## Calculated density of states near the Fermi level and work function for films with (100) faces that contain silicon

For 8 films with (100) faces that contain silicon I have put together the density of states near the Fermi level and work function below. None of these numbers are measured. They come from RPBE calculations run in VASP. The structures were not relaxed with the same method. That step had been done with PBE beforehand.

| crystal | crystal structure | film | DOS within 0.2 eV of the Fermi level (states/eV per atom) | work function (eV) |
|---|---|---|---|---|
| Pt2SiGe(100) | Pmma | 7.5 Å | 0.300 | 4.724 |
| NiPtSi2(100) | Pmn2_1 | 5.3 Å | 0.471 | 4.564 |
| TiTaSi3Ge(100) | C2 | 8.5 Å | 0.531 | 4.122 |
| LaNiSi(100) | I4_1md | 10.5 Å | 0.774 | 3.254 |
| TiNiSiGe(100) | Pmn2_1 | 5.8 Å | 0.777 | 4.326 |
| HfCoNiSi2(100) | I-4m2 | 7.5 Å | 0.788 | 4.319 |
| HfNi2Si2(100) | I4/mmm | 7.5 Å | 0.840 | 4.550 |
| TiSi2(100) | Cmcm | 5.3 Å | 0.921 | 4.370 |

TiSi2(100) has the highest density of states near the Fermi level in the table, at 0.921 states/eV per atom. The lowest density of states near the Fermi level belongs to Pt2SiGe(100), at 0.300 states/eV per atom. The density of states near the Fermi level does not follow the work function in any obvious way in this set.

A similar work function does not guarantee a similar density of states near the Fermi level. NiPtSi2(100) and HfNi2Si2(100) sit at 4.564 eV and 4.550 eV, yet their density of states near the Fermi level values are 0.471 states/eV per atom and 0.840 states/eV per atom. The 3 crystals that contain germanium have a mean density of states near the Fermi level of 0.536 states/eV per atom, the others one of 0.759 states/eV per atom.